Calculated elastic constant C44, Debye temperature and elastic constant C11 for crystals that contain platinum

The table lists the elastic constant C44, Debye temperature and elastic constant C11 of 14 crystals that contain platinum, calculated with EAM in LAMMPS 22 Jul 2025.

| crystal | C44 (GPa) | elastic Debye temperature (K) | C11 (GPa) |
|---|---|---|---|
| CoPt (WC type) | 58.3 | 273.1 | 336 |
| CoPt (NiAs type) | 60.5 | 287.7 | 334 |
| AgPt (NiAs type) | 39.4 | 242.5 | 324 |
| Fe4CoPt5 (P4/mmm) | 89.8 | 274.0 | 324 |
| NiAgPt2 (R-3m) | 40.6 | 252.3 | 321 |
| FePt2Mo (P4/mmm) | 70.0 | 243.5 | 317 |
| Co3Pt2 (P-3m1) | 63.7 | 296.3 | 299 |
| Fe2Pd3Pt3 (P4mm) | 95.7 | 300.3 | 291 |
| Ag5Pt3 (R-3m) | 42.9 | 250.0 | 277 |
| FeNiPt (P3m1) | 44.5 | 268.2 | 272 |
| Co5Ni2Pt3 (P3m1) | 59.7 | 302.6 | 263 |
| CoNi6Pt (Fm-3m) | 113.9 | 388.0 | 254 |
| Ni2CuPt (P3m1) | 45.7 | 295.5 | 249 |
| Fe7CoNi5Pt (P4mm) | 99.0 | 325.1 | 244 |

Debye temperature and elastic constant C44 mostly rise together here. One exception: Ni2CuPt has a higher Debye temperature than FePt2Mo (295.5 K against 243.5 K), while its elastic constant C44 is lower (45.7 GPa against 70.0 GPa). The elastic constant C44 of CoPt (WC type) is 58.3 GPa, that of Fe4CoPt5 89.8 GPa, although their Debye temperature is nearly the same (273.1 K against 274.0 K).